The ionisation energy and band gap of films that contain indium

The table lists the ionisation energy and band gap of 14 films that contain indium, all calculated with rev-vdW-DF2 in CP2K. The structures we use had previously been relaxed with a different method, PBEsol.

| crystal | crystal structure | film | ionisation energy (eV) | band gap (eV) |
|---|---|---|---|---|
| TaInSe2S2(001) | P2_1/c | 6.3 Å | 5.817 | 0.84 |
| Al3InSb3As(11-20) | R3m | 13.0 Å | 4.796 | 0.37 |
| Sc2InN3(10-10) | P-3m1 | 5.6 Å | 4.145 | 0.36 |
| GaInS2(100) | Pmn2_1 | 5.7 Å | 5.557 | 0.83 |
| In5As2P3(11-20) | R3m | 8.4 Å | 5.236 | 1.06 |
| In5As4P(100) | I-4 | 19.1 Å | 4.522 | 0.55 |
| InAlN2(110) | I-42d | 10.0 Å | 5.503 | 1.01 |
| Sc4InN5(001) | I4/m | 4.5 Å | 4.119 | 1.50 |
| GaInO3(001) | C2/m | 5.9 Å | 6.897 | 0.75 |
| ScInN2(010) | Cm | 8.9 Å | 4.721 | 1.22 |
| In2O3(110) | C2/m | 12.7 Å | 6.285 | 0.92 |
| AlGaIn3P5(010) | Imm2 | 4.0 Å | 5.614 | 1.61 |
| Sc3In2N5(100) | C2/m | 18.6 Å | 4.076 | 0.18 |
| Ba3In2O6(101) | I4/mmm | 4.1 Å | 4.625 | 1.19 |

Knowing the band gap of a crystal here tells little about its ionisation energy. At the top of the range in band gap stands AlGaIn3P5(010) with 1.61 eV. At the bottom stands Sc3In2N5(100) with 0.18 eV.